Calculated minimum direct gap and electron affinity of films that contain nitrogen

Using GPAW with HSE06@PBE, the minimum direct gap and electron affinity were calculated for 6 films that contain nitrogen, and the results are collected below. Prior to these calculations, all structures were relaxed using PBE.

| crystal | crystal structure | film | minimum direct gap (eV) | electron affinity (eV) |
|---|---|---|---|---|
| LiZnN(110) | half-Heusler | 5.2 Å | 1.536 | 3.502 |
| GaAlN2(100) | – | 10 Å, Al at the surface | 3.592 | 3.177 |
| MgHfN2(110) | I-42d | 3.4 Å | 2.359 | 2.397 |
| Al5In2N7(0001) | – | 15 Å, In at the surface | 1.242 | 2.283 |
| LuN(001) | rock salt | 4.7 Å | 1.710 | 2.101 |
| YN(001) | rock salt | 4.9 Å | 1.809 | 1.852 |

The largest electron affinity in the table belongs to LiZnN(110) (3.502 eV). The smallest belongs to YN(001) (1.852 eV). For these crystals, electron affinity and minimum direct gap vary largely independently of one another.